Mean nearest-neighbour distance and density for a set of crystals that contain aluminium

This file holds mean nearest-neighbour distance and density for 11 crystals that contain aluminium. The values come from PW91 calculations run in SIESTA 5.4.2. Mean atomic mass comes from the chemical formula, not from the calculations.

| crystal | structure | mean nearest-neighbour distance (Å) | density (g/cm³) | mean atomic mass (u) |
|---|---|---|---|---|
| Nb3AlPtW3 | R3 | 2.61 | 13.10 | 132 |
| Al2Ga2Sb3P | Amm2 | 2.57 | 4.37 | 74 |
| AlP | zinc blende | 2.40 | 2.27 | 29 |
| AlBiO3 | R-3c | 2.03 | 8.46 | 57 |
| AlNiCu | P3m1 | 2.49 | 6.60 | 50 |
| AlGaO3 | R-3c | 1.87 | 5.04 | 29 |
| AlBN2 | Cm | 1.60 | 3.07 | 16 |
| CaZrAl2O6 | P4/mmm | 1.99 | 4.66 | 28 |
| AlGaInSb3 | Imm2 | 2.74 | 4.91 | 96 |
| VAlO4 | Cmmm | 1.88 | 4.11 | 24 |
| MgAlIr2 | Heusler | 2.65 | 12.64 | 109 |

Crystals with a higher mean atomic mass mostly have a higher density as well. There are exceptions. Compare Al2Ga2Sb3P and AlGaO3. Al2Ga2Sb3P has the higher mean atomic mass, 74 u against 29 u. But its density is lower, 4.37 g/cm³ against 5.04 g/cm³. The atoms of Al2Ga2Sb3P are heavier than those of AlGaO3. Yet Al2Ga2Sb3P is the less dense one. The reason is volume. Each atom in Al2Ga2Sb3P takes up 27.985 Å³, against 9.533 Å³ in AlGaO3. AlP and VAlO4 are another exception. AlP has the higher mean atomic mass (29 u against 24 u), but its density is lower: 2.27 g/cm³ against 4.11 g/cm³. Density is mean atomic mass divided by volume per atom. AlP has the heavier atoms. But its volume per atom is 21.187 Å³, while that of VAlO4 is 9.557 Å³. The extra room makes AlP the less dense crystal. The density is highest for Nb3AlPtW3 and lowest for AlP. The values are 13.10 g/cm³ and 2.27 g/cm³.

The volumes here come from PW91. They are usually slightly larger than measured, and the densities slightly lower. Whether a crystal can be made is not shown by these calculations. Some entries are known only in theory.